Crystals that contain magnesium: mean nearest-neighbour distance, band gap and density

The table gives mean nearest-neighbour distance, band gap and density of 12 crystals that contain magnesium. These are calculated values, obtained with RPBE in SIESTA. Mean atomic mass is included for reference. It is derived from the formula alone.

| crystal | structure | mean nearest-neighbour distance (Å) | band gap (eV) | mean atomic mass (u) | density (g/cm³) |
|---|---|---|---|---|---|
| MgPb3 | P-6m2 | 3.3760 | 0.00 | 161.48 | 8.491 |
| MgZn4GaOs2 | R-3m | 2.6743 | 0.00 | 92.00 | 10.132 |
| MgCd3 | P-6m2 | 3.1141 | 0.00 | 90.38 | 6.486 |
| Mg2CdSe3 | P-3m1 | 2.8234 | 1.01 | 66.32 | 4.820 |
| MgCdSeS | P3m1 | 2.6004 | 1.46 | 61.94 | 3.693 |
| MgIn2S4 | spinel | 2.5788 | 1.65 | 54.60 | 3.757 |
| MgAlInS4 | Imma | 2.5057 | 1.73 | 42.05 | 3.189 |
| Mg3ZnCd2O6 | Cm | 2.0602 | 1.29 | 38.26 | 4.447 |
| Mg2ZnCdO4 | P4mm | 2.1488 | 0.75 | 36.30 | 5.300 |
| MgMnF4 | Cmmm | 2.0693 | 2.87 | 25.87 | 3.324 |
| Mg2Si | antifluorite | 2.7875 | 0.39 | 25.56 | 1.909 |
| MgO | rock salt | 2.1606 | 4.12 | 20.15 | 3.318 |

The trend is negative. Crystals whose density is higher usually show a smaller band gap. Compare MgIn2S4 and Mg2Si. Density: 3.757 g/cm³ and 1.909 g/cm³. Band gap: 1.65 eV and 0.39 eV. So MgIn2S4 has the higher density but the larger band gap.